We calculated the Fermi velocities of 7 crystals that contain cobalt. The method was r2SCAN, and the program was VASP. All calculations start from structures that PBEsol had already relaxed. The mean atomic mass is given for reference. It is obtained from the formula, not from the calculations.

| crystal | structure | mean Fermi velocity (×10⁵ m/s) | mean atomic mass (u) |
|---|---|---|---|
| CdCoO2 | P-4m2 | 2.2 | 51 |
| Co2RhRu | P4/mmm | 3.2 | 80 |
| VCo2Ge | Heusler | 2.2 | 60 |
| CoAg3 | Cmmm | 6.7 | 96 |
| CoIr3 | Pmmm | 4.4 | 159 |
| Fe2CoPt | P-6m2 | 2.8 | 91 |
| MgCoTe2 | P-4m2 | 2.2 | 85 |

In this table, mean atomic mass and Fermi velocity mostly rise together. A few crystals may depart from this. Compare CoIr3 with CoAg3. The mean atomic mass is 159 u for CoIr3 and 96 u for CoAg3. The Fermi velocity, however, is 4.4 ×10⁵ m/s for CoIr3 and 6.7 ×10⁵ m/s for CoAg3, so that of CoIr3 is lower.